## Volume per atom, longitudinal speed of sound, Debye temperature and Poisson's ratio of crystals of space group Pmn2_1 that contain sulfur

For 8 crystals of space group Pmn2_1 that contain sulfur, the volume per atom, longitudinal speed of sound, Debye temperature and Poisson's ratio were calculated with PET-OMat-S, using UPET. The results are given in the following table.

```
crystal,volume per atom (Å³),longitudinal speed of sound (km/s),elastic Debye temperature (K),Poisson's ratio
In2SeS,27.9,2.63,174.55,0.1991
Mg3Zn3Se4S2,24.0,4.68,278.57,0.3195
MgAu2SiS4,23.4,2.12,145.37,0.2276
MgAg2SiS4,22.1,4.62,263.78,0.3516
CuAgAs2S2,21.8,4.03,227.52,0.3575
Li2MgSiS4,20.5,5.74,364.96,0.3121
MgCu2SiS4,19.0,5.82,371.62,0.3237
FeTeS,17.4,5.55,424.69,0.2159
```

A higher Debye temperature mostly goes together with a smaller volume per atom in this table. One departure from this concerns Mg3Zn3Se4S2 and CuAgAs2S2. Although the Debye temperature of Mg3Zn3Se4S2 is higher, at 278.57 K against 227.52 K, its volume per atom is larger, at 24.0 Å³ against 21.8 Å³. The volume per atom ranges from 17.4 Å³ for FeTeS to 27.9 Å³ for In2SeS.